## Table of density, Drude plasma energy and basal-plane product of resistivity and mean free path for crystals that contain cobalt

This table covers 8 crystals that contain cobalt. The density, Drude plasma energy and basal-plane product of resistivity and mean free path shown for each were calculated with PBE, with VASP as the code.

```
crystal,density (g/cm³),Drude plasma energy (eV),basal-plane product of resistivity and mean free path (×10⁻¹⁶ Ω m²)
TiAl2Co (P3m1),4.55,2.461,19.778
Ti2AlCo (P4/mmm),5.13,3.499,10.162
AlCo2Ni (P-6m2),7.25,4.753,8.445
CoCuRu (I4mm),10.10,5.160,5.689
NbAlCo2 (P4/mmm),7.68,5.172,8.159
CoNiCu (I4mm),8.91,6.000,6.484
CoRh (WC type),10.47,6.285,6.028
CoCu (P3m1),8.90,6.344,7.029
```

Broadly speaking, the crystals whose density is higher are the ones whose basal-plane product of resistivity and mean free path is smaller. The trend does not hold for CoRh and CoCuRu. The density is 10.47 g/cm³ for CoRh and 10.10 g/cm³ for CoCuRu, while the basal-plane product of resistivity and mean free path is 6.028 ×10⁻¹⁶ Ω m² for CoRh, which is larger than the 5.689 ×10⁻¹⁶ Ω m² of CoCuRu. The 4 crystals that contain aluminium have a mean density of 6.15 g/cm³, compared with 9.60 g/cm³ for the others.